## Volume per atom and density for a set of crystals of three elements

We calculated the volume per atom and density of 6 crystals of three elements with PBE in VASP and give the results in the table. The mean atomic mass is not a calculated result. It follows directly from the formula.

```
crystal   structure  volume per atom (Å³)  mean atomic mass (u)  density (g/cm³)
Sr2NbH4        Fmmm                 17.71                  38.9             3.65
MgCd3Se4       Cmm2                 29.15                  84.7             4.82
PrScO3         Pnma                 13.38                  46.8             5.80
Ga2SbN        I-42d                 18.99                  68.8             6.02
PdRu5Si       F-43m                 22.76                  91.4             6.67
LaPdSb4      P4/mmm                 29.05                 122.1             6.98
```

The volume per atom is largest for MgCd3Se4 (29.15 Å³) and smallest for PrScO3 (13.38 Å³). The volume per atom and the mean atomic mass tend to go together. A larger volume per atom usually comes with a higher mean atomic mass.

Sr2NbH4 and PrScO3 go the other way. Although the volume per atom of Sr2NbH4 is larger (17.71 Å³ versus 13.38 Å³), its mean atomic mass of 38.9 u is lower than the 46.8 u found for PrScO3. With a volume per atom of 29.15 Å³ for MgCd3Se4 and 29.05 Å³ for LaPdSb4, the two are close in volume per atom. Their mean atomic masses, 84.7 u and 122.1 u, are not.